We calculate the mean nearest-neighbour distance, density and formation energy of 9 crystals that contain tungsten with PBEsol, using VASP 6.6.1, and collect the results below.

| crystal | mean nearest-neighbour distance (Å) | density (g/cm³) | formation energy (eV/atom) |
|---|---|---|---|
| Al5W3 (Pmmm) | 2.6668 | 9.5 | 0.034 |
| Ta2W2Mo3 (C2/m) | 2.7317 | 15.1 | −0.098 |
| W3N (P6_322) | 2.0846 | 17.9 | −0.147 |
| TaWMo3N5 (P3m1) | 2.1636 | 11.9 | −0.647 |
| Nb3WC2N2 (Pm) | 2.1880 | 10.0 | −0.774 |
| VWN2 (Imm2) | 2.1093 | 11.8 | −0.949 |
| TiWCO (R3m) | 2.0838 | 10.4 | −1.161 |
| TcWO6 (P4/mmm) | 1.8691 | 5.9 | −1.833 |
| Hf3WO8 (P2/m) | 2.0429 | 9.7 | −3.105 |

Crystals with a larger mean nearest-neighbour distance mostly have a higher formation energy as well. Compare Nb3WC2N2 and W3N. The mean nearest-neighbour distance of Nb3WC2N2 is larger, 2.1880 Å against 2.0846 Å, yet its formation energy of −0.774 eV/atom is lower than the −0.147 eV/atom of W3N. Averaged over the 3 crystals that contain oxygen, the formation energy is −2.033 eV/atom. The other crystals average −0.430 eV/atom.